Calculated values of density of states near the Fermi level, change in volume per atom and distance to the site's neighbours for 15 point defects in crystals that contain ruthenium follow. Method: r2SCAN. Program: VASP 6.6.1.

| crystal | crystal structure | defect | DOS within 0.4 eV of the Fermi level (states/eV per atom) | change in volume (%) | mean distance to neighbours (Å) |
|---|---|---|---|---|---|
| Al3CoNiRu | P3m1 | Pb-doped, cell of 36 atoms | 0.5 | 2.60 | 2.76 |
| Al3Cu4Ru3 | Pm | 12.5% Pd | 0.6 | 1.76 | 2.67 |
| IrRuO4 | Cmmm | Sb-doped, cell of 24 atoms | 0.4 | 1.41 | 1.99 |
| TaNb2Ru2W | P4mm | Bi-doped, cell of 24 atoms | 0.8 | 1.37 | 2.84 |
| RuRe2B2 | P4/mbm | 25% W | 0.5 | 0.87 | 2.65 |
| Ru5Si4Ge | R-3m | 25% Al | 0.2 | 0.75 | 2.56 |
| LaRu2Si2 | I4/mmm | Ga-doped, cell of 25 atoms | 0.4 | 0.73 | 2.49 |
| RuWO5 | Pmma | Ta-doped, cell of 28 atoms | 0.2 | 0.67 | 1.95 |
| KRu2BiO6 | Imm2 | 8.33% N | 0.3 | 0.48 | 1.79 |
| LaRu4P12 | Im-3 | Ir-doped, cell of 34 atoms | 0.2 | 0.13 | 2.38 |
| RhRu7 | P-6m2 | 3.57% Mn | 0.9 | -0.03 | 2.68 |
| LaAl2Ru2B | P4/mmm | 12.5% C | 0.4 | -0.40 | 2.05 |
| TiNbAl2Ru4 | P4/mmm | Si-doped, cell of 32 atoms | 0.5 | -0.50 | 2.60 |
| LaRu3B2 | P6/mmm | 16.7% Y | 0.7 | -0.55 | 3.14 |
| RuO2 | rutile | 25% Co | 0.5 | -4.30 | 1.91 |

The largest change in volume per atom belongs to Pb-doped Al3CoNiRu, at 2.60 %. The smallest change in volume per atom belongs to RuO2 with 25% Co, at -4.30 %. No trend links the distance to the site's neighbours to the change in volume per atom among the listed crystals.